We calculated the volume per atom and bulk modulus of 12 crystals that contain aluminium with PET-MAD-S 1.6, using UPET, and collected the results in the table below.

| crystal | structure | volume per atom (Å³) | bulk modulus (GPa) |
|---|---|---|---|
| Al2GaInSb4 | Cm | 30.666 | 47 |
| Al8Bi4As3P | R3m | 27.039 | 54 |
| Al3InSb2AsP | Pmm2 | 26.661 | 58 |
| Al8Sb3AsP4 | R3m | 24.026 | 64 |
| Al3Ga2As3P2 | R3m | 21.855 | 71 |
| AlGaAg2S4 | Aem2 | 21.618 | 59 |
| Al2GaInBP5 | R3m | 19.648 | 85 |
| Al3B2As3P2 | Imm2 | 18.119 | 91 |
| Sc2TaVAl2As2 | Pm | 17.019 | 117 |
| Al7GaP4N4 | P1 | 14.822 | 129 |
| Sc2AlIn3N6 | Fmmm | 11.502 | 204 |
| YSc2Al3N6 | P2/m | 10.922 | 177 |

Looking at the volume per atom, Al2GaInSb4 comes out on top with 30.666 Å³, and YSc2Al3N6 comes last with 10.922 Å³. On the whole, the bulk modulus goes down as the volume per atom goes up: where the volume per atom is larger, the bulk modulus is mostly lower.

For Al8Sb3AsP4 against AlGaAg2S4 it works the other way: the larger volume per atom belongs to Al8Sb3AsP4 (24.026 Å³ against 21.618 Å³), but the bulk modulus of Al8Sb3AsP4 is higher (64 GPa against 59 GPa). Among the 3 crystals that contain nitrogen, the mean volume per atom comes to 12.415 Å³. The other crystals reach a mean of 22.961 Å³.